The table lists the substitution energy and density of states near the Fermi level of 6 point defects in crystals that contain oxygen, all calculated with PBEsol in CP2K.

```
crystal  crystal structure                                                              defect  substitution energy (eV)  DOS within 0.4 eV of the Fermi level (states/eV per atom)
ZnNi2O4             I4_1/a                                          Li-doped, cell of 28 atoms                    −0.862                                                        0.5
TiNbO4                Pmma                                          Zr-doped, cell of 24 atoms                    −0.395                                                        0.6
IrRuO4                Cmmm  N-doped, −1.5% biaxial strain in the (100) plane, cell of 24 atoms                     1.808                                                        0.5
RuO2              P4_2/mnm                                           N-doped, cell of 24 atoms                     2.174                                                        0.7
HfWO4               P4/mmm                                          Nb-doped, cell of 24 atoms                     3.672                                                        0.8
ReW2O9                Cmmm                                           P-doped, cell of 24 atoms                     4.652                                                        0.1
```

Knowing the density of states near the Fermi level of a crystal here says little about its substitution energy. The substitution energy ranges from −0.862 eV for Li-doped ZnNi2O4 to 4.652 eV for P-doped ReW2O9. Defect energies here are for neutral defects, with atoms exchanged against the pure elements.